Results for point defects in crystals that contain hydrogen, maximum gap near the Fermi level and maximum atomic spin moment

The table below gives the maximum gap near the Fermi level and maximum atomic spin moment of 9 point defects in crystals that contain hydrogen, all calculated with HSE06@PBE in GPAW. These values rest on structures relaxed with PBE.

```
crystal    crystal structure                                      defect  max. gap near the Fermi level (eV)  max. spin moment of an atom (μB)
ZnH2O2                     –          H vacancy, sheet, cell of 34 atoms                               2.251                             0.397
AlH3                    Pnnm  Al vacancy (site 1 of 2), cell of 47 atoms                               2.623                             0.113
CsHSO4                P2_1/c                   F-doped, cell of 28 atoms                               2.913                             0.233
Al2P3H3O9             P6_3/m                   N-doped, cell of 34 atoms                               3.998                             0.284
CsHF2                 I4/mcm                 H vacancy, cell of 31 atoms                               4.203                             0.376
MgAs2H4O8                P-1                  Si-doped, cell of 30 atoms                               4.378                             0.191
CsLiH4SO5                 Cm   H vacancy (site 2 of 3), cell of 23 atoms                               4.588                             0.161
CsPH2O4               P2_1/m                  Ge-doped, cell of 32 atoms                               4.951                             0.196
CaH2O2                     –                              12.5% F, sheet                               5.543                             0.262
```

The maximum gap near the Fermi level ranges from 2.251 eV for the H vacancy in ZnH2O2 to 5.543 eV for CaH2O2 with 12.5% F. In this table the maximum atomic spin moment and the maximum gap near the Fermi level show no clear relation.